**Comparing volume per atom, formation energy and band gap across crystals that contain hafnium**

In this example we look at 8 crystals that contain hafnium. For each of them the table gives the volume per atom, formation energy and band gap, all calculated with revPBE using SIESTA.

| crystal | volume per atom (Å³) | formation energy (eV/atom) | band gap (eV) |
|---|---|---|---|
| HfSiGe (F222) | 17.46 | -0.4261 | 0.000 |
| HfCo3B2 (P6/mmm) | 10.44 | -0.5588 | 0.000 |
| HfNi2Si2 (I4/mmm) | 13.91 | -0.7346 | 0.000 |
| Hf3N4 (Fd-3m) | 13.53 | -1.7258 | 0.967 |
| Li2HfWO6 (P4/m) | 11.96 | -2.4825 | 2.109 |
| HfWO5 (I4mm) | 19.88 | -2.4902 | 1.479 |
| Sr3Hf2O7 (I4/mmm) | 15.30 | -3.2281 | 3.641 |
| Hf3TiO8 (I-42m) | 11.33 | -3.3426 | 3.312 |

If we sort the table by volume per atom, HfWO5 comes out on top with 19.88 Å³, and HfCo3B2 sits at the bottom with 10.44 Å³. For these crystals, the formation energy varies without any clear link to the volume per atom.